The table lists the effective hole mass, density and minimum direct gap of 8 crystals that contain hafnium, calculated with rSCAN in VASP.

| crystal | hole mass (mₑ) | density (g/cm³) | minimum direct gap (eV) |
|---|---|---|---|
| ZrHfO4 (R-3m) | 0.717 | 8.6 | 4.2 |
| HfSi3O8 (C2/m) | 1.512 | 6.1 | 4.1 |
| HfGeO4 (I-4m2) | 3.443 | 7.2 | 4.1 |
| HfGeO4 (Cmmm) | 1.660 | 8.0 | 2.2 |
| HfSiC2 (P3m1) | 1.044 | 7.3 | 1.7 |
| ZrHfPb2Se6 (Cm) | 0.466 | 6.0 | 1.6 |
| HfNiSi (half-Heusler) | 0.625 | 9.3 | 1.4 |
| ZrHfSe2O2 (Pmm2) | 0.429 | 6.4 | 1.0 |

Among the listed crystals, the effective hole mass of HfGeO4 (I-4m2) is largest and that of ZrHfSe2O2 is smallest, with 3.443 mₑ and 0.429 mₑ respectively. A tendency is seen for the effective hole mass to be larger where the minimum direct gap is larger. One deviation is found for ZrHfO4 and HfGeO4 (Cmmm). The minimum direct gap is 4.2 eV for ZrHfO4 and 2.2 eV for HfGeO4 (Cmmm), while the effective hole mass is 0.717 mₑ and 1.660 mₑ, so the effective hole mass of ZrHfO4 is smaller despite its larger minimum direct gap. A mean effective hole mass of 0.537 mₑ is obtained for the 3 crystals that contain zirconium, compared with 1.657 mₑ for the others.